The 14 iron-doped crystals in the table were treated with PBEsol in the unnamed plane-wave code, and their distance to the site's neighbours and substitution energy are given as calculated.

```
crystal	crystal structure	defect	mean distance to neighbours (Å)	substitution energy (eV)
SiSn6O8	F-43m	Fe-doped, cell of 60 atoms	1.874	5.2
HfTi2CN2	Imm2	Fe-doped, cell of 30 atoms	2.215	4.1
B	R-3m	Fe-doped, cell of 48 atoms	2.068	3.0
Mg2VO4	spinel	Fe-doped, cell of 28 atoms	1.895	2.4
Ga3AlAs4	P-4m2	Fe-doped, +1% biaxial strain in the (001) plane, cell of 32 atoms	2.369	2.0
Al4SbP3	R3m	Fe-doped, cell of 32 atoms	2.323	2.0
MgZn6Te2Se5	R3m	Fe-doped, cell of 42 atoms	2.516	1.6
Zn3Hg2Se5	R3m	Fe-doped, cell of 30 atoms	2.423	1.6
Cu2ZnSnS4	I-42m	Fe-doped, cell of 32 atoms	2.244	1.0
Au5Sn	R32	Fe-doped, cell of 24 atoms	2.874	0.9
MnAl2Si	P6_3/mmc	Fe-doped, cell of 32 atoms	2.557	0.4
CoB	Pnma	Fe-doped, cell of 32 atoms	2.080	0.2
PdPtSi2	P2_1/m	Fe-doped, −3% biaxial strain in the (010) plane, cell of 32 atoms	2.542	-0.1
Al4CuW	Cmme	Fe-doped, cell of 36 atoms	2.533	-0.6
```

The substitution energy ranges from -0.6 eV for Fe-doped Al4CuW to 5.2 eV for Fe-doped SiSn6O8. Ordered by distance to the site's neighbours, the crystals fall roughly into the reverse order of substitution energy. Fe-doped MgZn6Te2Se5 is an exception: its distance to the site's neighbours is larger than that of Fe-doped CoB (2.516 Å against 2.080 Å), yet its substitution energy is higher (1.6 eV against 0.2 eV).

Each defect is neutral, and its energy counts atoms as exchanged with the pure elements.